# Shear modulus and transverse speed of sound of crystals that contain iron

The shear modulus and transverse speed of sound shown for these 8 crystals that contain iron come from PET-OMat-S calculations run in UPET. No calculation is needed for the mean atomic mass, which the formula fixes.

| crystal | shear modulus (GPa) | transverse speed of sound (km/s) | mean atomic mass (u) |
|---|---|---|---|
| Fe8Te6SeS (Amm2) | 18.1 | 1.709 | 83 |
| LiFeF4 (Cmmm) | 20.1 | 2.444 | 23 |
| MnFe3Co2Pd2 (P4mm) | 68.0 | 2.763 | 69 |
| MnFe2Ni5Pd4 (Pmm2) | 74.8 | 2.793 | 74 |
| FeNiPdPt (P2/m) | 97.9 | 2.729 | 104 |
| Fe6NiPtB8 (C2) | 119.2 | 3.775 | 42 |
| FeNiIr2 (P-6m2) | 120.9 | 2.732 | 125 |
| FeCoB (Cm) | 123.8 | 3.969 | 42 |

A higher transverse speed of sound mostly goes with a higher shear modulus. MnFe3Co2Pd2 runs against this: its transverse speed of sound is higher than that of FeNiPdPt (2.763 km/s against 2.729 km/s), yet its shear modulus is lower (68.0 GPa against 97.9 GPa). Averaged over the 4 crystals that contain nickel, the shear modulus is 103.2 GPa, against 57.5 GPa for the rest. FeCoB has the highest shear modulus in the table (123.8 GPa). The lowest belongs to Fe8Te6SeS (18.1 GPa). The transverse speed of sound hardly separates MnFe3Co2Pd2 from FeNiIr2 (2.763 km/s against 2.732 km/s), while the shear modulus does (68.0 GPa against 120.9 GPa).